Films that contain germanium compared by electron affinity, minimum direct gap and ionisation energy

This table covers 20 films that contain germanium. Their electron affinity, minimum direct gap and ionisation energy were calculated in Quantum ESPRESSO at the PBEsol level.

| crystal | crystal structure | film | electron affinity (eV) | minimum direct gap (eV) | ionisation energy (eV) |
|---|---|---|---|---|---|
| SiGe3Sn2(11-20) | P3m1 | 4.2 Å, H-capped | 3.23 | 1.921 | 4.925 |
| HfGeO4(010) | P2_1/m | 7.8 Å | 3.37 | 3.976 | 7.344 |
| SiGe2Sn(11-20) | R3m | 8.2 Å, H-capped | 3.51 | 1.077 | 4.514 |
| Si4GeSn(010) | Imm2 | 6.0 Å, H-capped | 3.55 | 0.993 | 4.546 |
| Ti2GeO6(001) | C2 | 5.9 Å | 3.56 | 3.455 | 6.957 |
| SiGe(10-10) | wurtzite | 10.1 Å, H-capped | 3.63 | 0.735 | 4.366 |
| Ge2Sn(100) | C2/m | 6.3 Å, H-capped | 3.85 | 0.812 | 4.631 |
| GeS(11-20) | R3m | 9.4 Å | 4.04 | 0.839 | 4.695 |
| Ge3H(111) | – | 10 Å, H-capped, H at the surface | 4.04 | 0.416 | 4.457 |
| Cu2GeTe3(100) | Imm2 | 4.3 Å | 4.13 | 0.424 | 4.554 |
| GeSe(11-20) | R3m | 7.8 Å | 4.19 | 0.760 | 4.841 |
| GeSn2C(11-20) | R3m | 5.8 Å | 4.21 | 0.398 | 4.382 |
| Si5Ge3C2(100) | Imm2 | 3.5 Å | 4.41 | 0.726 | 5.096 |
| Ag2GeS3(010) | Cmc2_1 | 6.9 Å | 4.43 | 1.282 | 5.707 |
| Si3GeBr(010) | – | 13 Å, H-capped, Br at the surface | 4.87 | 0.439 | 5.237 |
| TiGe2O6(001) | C2 | 5.8 Å | 4.92 | 2.368 | 7.292 |
| Co2GeSeS2(001) | P2_1 | 11.1 Å | 4.95 | 0.261 | 5.127 |
| Si2Ge2Br(010) | – | 13 Å, H-capped, Br at the surface | 4.97 | 0.408 | 5.182 |
| Ge4Cl(111) | – | 13 Å, H-capped, Cl at the surface | 5.67 | 0.195 | 5.862 |
| GeSnO4(100) | Pmn2_1 | 4.6 Å | 6.60 | 0.187 | 6.781 |

In this set, the minimum direct gap is largest for HfGeO4(010) (3.976 eV) and smallest for GeSnO4(100) (0.187 eV). Broadly, a larger minimum direct gap goes with a smaller electron affinity in this set. Compare TiGe2O6(001) and SiGe(10-10): TiGe2O6(001) has the larger minimum direct gap, 2.368 eV against 0.735 eV, yet its electron affinity of 4.92 eV is larger than the 3.63 eV found for SiGe(10-10). Averaged over the 4 entries that contain oxygen, the minimum direct gap is 2.497 eV. For the rest it is 0.730 eV.